### Films with (100) faces that contain nitrogen: work function and density of states near the Fermi level

The table lists the work function and density of states near the Fermi level of 14 films with (100) faces that contain nitrogen, calculated with PBE in SIESTA. Structural relaxation preceded these calculations and was performed with PBEsol.

| crystal | crystal structure | film | work function (eV) | DOS within 0.2 eV of the Fermi level (states/eV per atom) |
|---|---|---|---|---|
| Sc2AlIn3N6(100) | – | 10 Å, Al at the surface | 5.01 | 0.209 |
| TaNbN2(100) | Imm2 | 5.9 Å | 3.74 | 0.538 |
| NbVN2(100) | Imm2 | 8.5 Å | 3.69 | 0.649 |
| WMo3N2(100) | Imm2 | 6.3 Å | 3.63 | 0.653 |
| Ta2Mo2CN(100) | I-4m2 | 8.7 Å | 3.61 | 0.720 |
| TaNb3N4(100) | Imm2 | 4.4 Å | 3.59 | 0.724 |
| ZrTaN(100) | P4/nmm | 7.7 Å | 3.34 | 0.815 |
| Hf5NbN6(100) | C2/m | 9.5 Å | 3.08 | 0.500 |
| Nb4CN2(100) | I-4m2 | 6.6 Å | 3.02 | 0.517 |
| Ti4CN(100) | I-4m2 | 8.3 Å | 2.97 | 0.547 |
| Ti5NbN6(100) | C2/m | 13.5 Å | 2.95 | 0.392 |
| Hf3C2N(100) | C2/m | 13.7 Å | 2.76 | 0.225 |
| Zr2N(100) | rutile | 8.1 Å | 2.50 | 1.011 |
| ZrHfTi2N4(100) | I4/mmm | 8.8 Å | 2.12 | 0.471 |

The density of states near the Fermi level ranges from 0.209 states/eV per atom for Sc2AlIn3N6(100) to 1.011 states/eV per atom for Zr2N(100). The values show no systematic dependence of the density of states near the Fermi level on the work function. The 3 crystals in the table that contain zirconium differ in mean density of states near the Fermi level from the others: 0.766 states/eV per atom compared with 0.516 states/eV per atom.